### Overview of outward shift of the neighbours, maximum shift of a host atom and defect formation energy in point defects in crystals that contain zirconium

The table lists the outward shift of the neighbours, maximum shift of a host atom and defect formation energy of 8 point defects in crystals that contain zirconium, calculated with r2SCAN+D3(BJ) in VASP 6.6.1.

```
crystal     crystal structure                                                defect  mean outward shift of neighbours (Å)  max. shift of a host atom (Å)  defect formation energy (eV)
ZrSe2               CdI2 type                          Zr vacancy, cell of 26 atoms                                 0.081                           1.05                         6.828
ZrO2                CdI2 type                          Zr vacancy, cell of 26 atoms                                 0.397                           1.00                         4.603
ZrSnSe4                  P2/m  Se vacancy (next to 1 Sn and 2 Zr), cell of 23 atoms                                 0.375                           0.40                         1.489
ZrTeSe                   P3m1                          Se vacancy, cell of 26 atoms                                 0.353                           0.35                         3.756
ZrBrN                    Pmmn                          Br vacancy, cell of 23 atoms                                 0.054                           0.11                         4.227
ZrIN                     R-3m                           N vacancy, cell of 23 atoms                                 0.054                           0.08                         3.544
ZrHfSnSe6                P3m1            Se vacancy (site 5 of 6), cell of 35 atoms                                 0.066                           0.07                         3.787
Zr2HfTaSe8               P2/m  Se vacancy (next to 2 Hf and 1 Zr), cell of 23 atoms                                 0.010                           0.06                         4.085
```

In general, a larger outward shift of the neighbours goes with a larger maximum shift of a host atom in this table. The tendency does not hold for the Se vacancy in ZrSnSe4 and the Zr vacancy in ZrSe2. Although the Se vacancy in ZrSnSe4 has a larger outward shift of the neighbours (0.375 Å against 0.081 Å), its maximum shift of a host atom is smaller (0.40 Å against 1.05 Å). At 0.397 Å, the outward shift of the neighbours of the Zr vacancy in ZrO2 is the largest in the set. The outward shift of the neighbours of the Se vacancy in Zr2HfTaSe8, 0.010 Å, is the smallest.

The energies refer to neutral defects and to exchange of atoms with the pure elements.